### Results for sheets that contain iodine: electron affinity, ionisation energy and band gap

This section turns to 10 sheets that contain iodine, whose electron affinity, ionisation energy and band gap were computed with HSE06 as implemented in VASP and are listed in the table that follows. The geometries were not relaxed anew here, but taken from an earlier relaxation with PBEsol.

| crystal | electron affinity (eV) | ionisation energy (eV) | band gap (eV) |
|---|---|---|---|
| Sb2PICl2 | 3.87 | 5.40 | 1.5 |
| NbI2O | 4.02 | 5.91 | 1.9 |
| CuTe2I | 4.00 | 5.82 | 1.8 |
| CrIO | 3.84 | 5.66 | 1.8 |
| GeSnPb6I16 | 3.57 | 6.39 | 2.8 |
| CaI2 | 2.36 | 7.35 | 5.0 |
| NbSI2 | 4.58 | 5.87 | 1.3 |
| HgI2 | 3.93 | 6.82 | 2.9 |
| GeIBr | 3.68 | 6.36 | 2.7 |
| BiI3 | 3.70 | 7.04 | 3.3 |

The largest electron affinity in the table is found for NbSI2, namely 4.58 eV, and the smallest for CaI2, namely 2.36 eV. Broadly speaking, the band gap falls as the electron affinity rises in this set, so that crystals with a larger electron affinity mostly show a smaller band gap. The comparison between NbI2O and Sb2PICl2 does not fit this picture. The electron affinity of NbI2O is 4.02 eV, larger than the 3.87 eV of Sb2PICl2, but the band gap of NbI2O is larger, at 1.9 eV compared with 1.5 eV.